Band gap, effective electron mass and formation energy for a set of crystals of space group Pmn2_1

The band gap, effective electron mass and formation energy given here for 6 crystals of space group Pmn2_1 were calculated, with PBEsol as the method and CP2K as the code. Keep in mind that the mean atomic mass comes from the formula alone, not from the calculations.

```
crystal    band gap (eV)  electron mass (mₑ)  mean atomic mass (u)  formation energy (eV/atom)
Li2AlGaO4            3.7               0.408                  21.8                       -2.39
SiGeO4               2.4               0.340                  27.5                       -2.17
In2SeS               0.4               0.184                  85.2                       -0.48
CdTeO4               1.0               0.237                  50.7                       -0.74
AlSbAs2              0.3               0.147                  74.6                       -0.08
HfGeO4               1.8               0.350                  52.5                       -2.62
```

The band gap and the effective electron mass broadly follow each other in this table: where one is larger, the other is mostly larger. Against the tendency, the effective electron mass of SiGeO4 is smaller than that of HfGeO4 (0.340 mₑ against 0.350 mₑ), even though SiGeO4 has the larger band gap (2.4 eV against 1.8 eV). Li2AlGaO4 has the largest band gap in the table, 3.7 eV, and AlSbAs2 the smallest, 0.3 eV. A band gap from PBEsol is usually smaller than the measured one.